Let me start with what is in the table: 14 crystals of space group P2_1/m and their mean nearest-neighbour distance and transverse speed of sound, each value from a UPET calculation with PET-OMat-S.

```
crystal     mean nearest-neighbour distance (Å)  transverse speed of sound (km/s)
VMoGe4                                   2.5888                              3.43
CoNiPd2Pt2                               2.6049                              2.27
RuRe3                                    2.7049                              2.78
HfNbSiGe                                 2.5909                              2.82
SiGeSnN4                                 1.8161                              3.79
LuScBiP                                  2.7717                              1.68
CoNiB2                                   1.9488                              4.09
CoPtB2                                   2.0374                              2.23
TlGeI3                                   2.9766                              0.72
Ni2SiGe                                  2.3171                              2.81
Cu3Ag3Sn2                                2.6919                              1.55
ZrHfTaN3                                 2.2252                              3.07
NiIrGe2                                  2.4380                              2.41
Ti2Ni2PtSi                               2.4256                              2.34
```

On the whole, transverse speed of sound and mean nearest-neighbour distance pull in opposite directions, in the sense that crystals whose transverse speed of sound is higher mostly have a smaller mean nearest-neighbour distance. One exception is HfNbSiGe against CoPtB2: HfNbSiGe has the higher transverse speed of sound (2.82 km/s against 2.23 km/s), yet its mean nearest-neighbour distance is larger, 2.5909 Å against 2.0374 Å. If we look down the transverse speed of sound column, CoNiB2 has the highest transverse speed of sound, 4.09 km/s, while TlGeI3 has the lowest transverse speed of sound, 0.72 km/s. Now CoNiPd2Pt2 and CoPtB2 are almost equal in transverse speed of sound, 2.27 km/s and 2.23 km/s, yet their mean nearest-neighbour distance differs clearly, 2.6049 Å against 2.0374 Å.